Crystals that contain sulfur: minimum direct gaps

We calculate the minimum direct gaps of 12 crystals that contain sulfur. We use LDA and run the calculations in Quantum ESPRESSO. The table below shows the results. The formula fixes the mean atomic mass. The calculations do not produce it.

| crystal | minimum direct gap (eV) | mean atomic mass (u) |
|---|---|---|
| Mg8SeS7 (P3m1) | 2.69 | 31 |
| Mg4Se3S (R3m) | 2.54 | 46 |
| GeS2 (I-42d) | 2.46 | 46 |
| SiS2 (CdI2 type) | 1.86 | 31 |
| ZrS2 (CdI2 type) | 1.29 | 52 |
| HfS2 (P2_1/c) | 1.04 | 81 |
| Mo2TeS3 (P3m1) | 1.03 | 69 |
| HfPbS3 (cubic perovskite) | 0.76 | 96 |
| La2S3 (Pnma) | 0.72 | 75 |
| Au4S3O3 (C2) | 0.63 | 93 |
| HfS2 (P4_2/nmc) | 0.52 | 81 |
| Ge2TeS (Cm) | 0.37 | 76 |

The minimum direct gap ranges from 0.37 eV for Ge2TeS to 2.69 eV for Mg8SeS7. The mean atomic mass and the minimum direct gap tend to move in opposite directions. A higher mean atomic mass usually goes with a smaller minimum direct gap. Ge2TeS has a mean atomic mass of 76 u and a minimum direct gap of 0.37 eV. HfPbS3 has a higher mean atomic mass, 96 u. Its minimum direct gap, 0.76 eV, is nonetheless larger. This pair goes against the trend. We see the same break with HfS2 (P2_1/c) and La2S3. For HfS2 (P2_1/c), the mean atomic mass is 81 u and the minimum direct gap is 1.04 eV. For La2S3, the mean atomic mass is 75 u and the minimum direct gap is 0.72 eV. So HfS2 (P2_1/c) has the higher mean atomic mass, yet its minimum direct gap is larger. The 3 crystals that contain hafnium have a mean minimum direct gap of 0.77 eV. The others have a mean of 1.51 eV.